## Calculated band gaps for crystals of space group I-4m2

LAK calculations in VASP 6.6.1 supply the band gaps for the 10 crystals of space group I-4m2 of this table. All structures come from an earlier relaxation with PBEsol. The column of mean atomic mass is taken from the formula of each crystal.

```
crystal      mean atomic mass (u)  band gap (eV)
Ta2Nb2CN2                    84.0            0.0
Ga2GeTe4                    103.2            0.0
Al2InAs3                     65.6            2.1
ZrHf2SiO8                    50.4            4.8
GeBi2Te2Se2                 129.1            0.0
HfTiO4                       48.4            2.8
Al2InBi3                    132.6            0.0
Al2InP3                      43.6            2.3
Ag2PdPbO4                    74.2            0.0
Al2InSb3                     89.0            1.5
```

The band gap decreases steadily along Al2InP3 2.3 eV, Al2InAs3 2.1 eV, Al2InSb3 1.5 eV, Al2InBi3 0.0 eV, where only one element changes down its group. In most cases, a crystal with a higher mean atomic mass has a smaller band gap. Compared with Al2InP3, ZrHf2SiO8 has the higher mean atomic mass (50.4 u against 43.6 u) and still the larger band gap (4.8 eV against 2.3 eV). For the 3 crystals that contain oxygen, the mean band gap comes to 2.5 eV. For the others it comes to 0.8 eV.